Formation energy and volume per atom of crystals of three elements

For 9 crystals of three elements, we compute the formation energy and volume per atom with PW91, using SIESTA 5.4.2, and collect the results in the table below. PW91 usually gives volumes slightly larger than measured, and so densities slightly too low.

| crystal | structure | formation energy (eV/atom) | volume per atom (Å³) |
|---|---|---|---|
| ZrMoN2 | P-6 | -1.2692 | 11.93 |
| TiCu9Pt2 | P4/mmm | -0.0827 | 12.94 |
| ScInO3 | R32 | -2.6806 | 12.70 |
| TaVO5 | Pm | -2.5874 | 12.80 |
| Li2InNi | F-43m | -0.1843 | 15.01 |
| Si2GeSn2 | R3m | 0.1258 | 27.62 |
| CdSn3O4 | Cm | -1.0601 | 17.61 |
| K10IN3 | P-6m2 | -0.0125 | 36.92 |
| Mg2AsI | P3m1 | -0.8607 | 27.89 |

Crystals with a larger volume per atom tend to have a higher formation energy as well. CdSn3O4 does not follow this trend. Its volume per atom is larger than that of TiCu9Pt2 (17.61 Å³ against 12.94 Å³), but its formation energy is lower (-1.0601 eV/atom against -0.0827 eV/atom). With a volume per atom of 12.94 Å³ for TiCu9Pt2 and 12.80 Å³ for TaVO5, the two crystals are almost equal in this respect, yet the formation energy is -0.0827 eV/atom for TiCu9Pt2 and -2.5874 eV/atom for TaVO5. The 3 crystals that contain oxygen have a mean volume per atom of 14.37 Å³, while the others average 22.05 Å³.